**Table of maximum zone-centre phonon frequency without LO shift and density for crystals of space group Immm**

For 9 crystals of space group Immm, we calculated the maximum zone-centre phonon frequency without LO shift and density with WC, using SIESTA, and gathered the results in the table.

```
crystal     max. phonon at Γ, no LO shift (cm⁻¹)  density (g/cm³)
KNa2Cl3                                      211             2.09
Na3BrCl2                                     197             2.56
Ge2SnS3                                      225             4.70
Sr2PdO3                                      658             6.13
Sn3TeSe2                                     129             6.19
LuSc2N3                                      563             7.17
GaIn2N3                                      533             7.99
MgHg2TeSe2                                   226             8.25
Hg2PbTeSe2                                   148             9.37
```

Hg2PbTeSe2 has the highest density in the table, at 9.37 g/cm³, and KNa2Cl3 the lowest, at 2.09 g/cm³. In this set, the density does not follow the maximum zone-centre phonon frequency without LO shift in any obvious way.